Calculations with r2SCAN in GPAW supplied the band gaps for the 15 crystals that contain lutetium listed here. Mean atomic masses follow from the chemical formulas and are therefore not computed quantities.

| crystal | structure | band gap (eV) | mean atomic mass (u) |
|---|---|---|---|
| LuYAl2O6 | R32 | 5.933 | 41.4 |
| LuScO3 | R-3 | 4.935 | 53.6 |
| LuNbO4 | P-4m2 | 1.805 | 55.3 |
| LuYSc2Ta4O16 | C2 | 4.304 | 55.6 |
| LuYCl5F | I4mm | 4.468 | 57.5 |
| LuYTa2O8 | C2 | 4.586 | 62.8 |
| Lu2Y2S3O3 | C2 | 3.398 | 67.2 |
| La2Lu2N3F3 | Pm | 1.567 | 72.7 |
| LuAgO2 | R-3m | 2.470 | 78.7 |
| LuRu3B2 | P6/mmm | 0.000 | 83.3 |
| LuRh3C | Pm-3m | 0.000 | 99.1 |
| Cs3LuBr6 | Fm-3m | 4.769 | 105.3 |
| Lu2YCd3 | P-3m1 | 0.000 | 129.3 |
| Lu2Pd2Pb | P4/mbm | 0.000 | 154.0 |
| LuIr | CsCl type | 0.000 | 183.6 |

As a rule, though not without exceptions, the band gap falls as the mean atomic mass rises. The tendency does not hold everywhere. For Cs3LuBr6, the mean atomic mass is 105.3 u, above the 55.3 u of LuNbO4, but the band gap of Cs3LuBr6, 4.769 eV, is larger than that of LuNbO4, 1.805 eV. Those 7 crystals that contain oxygen average 3.919 eV in band gap, while the remaining ones average 1.351 eV.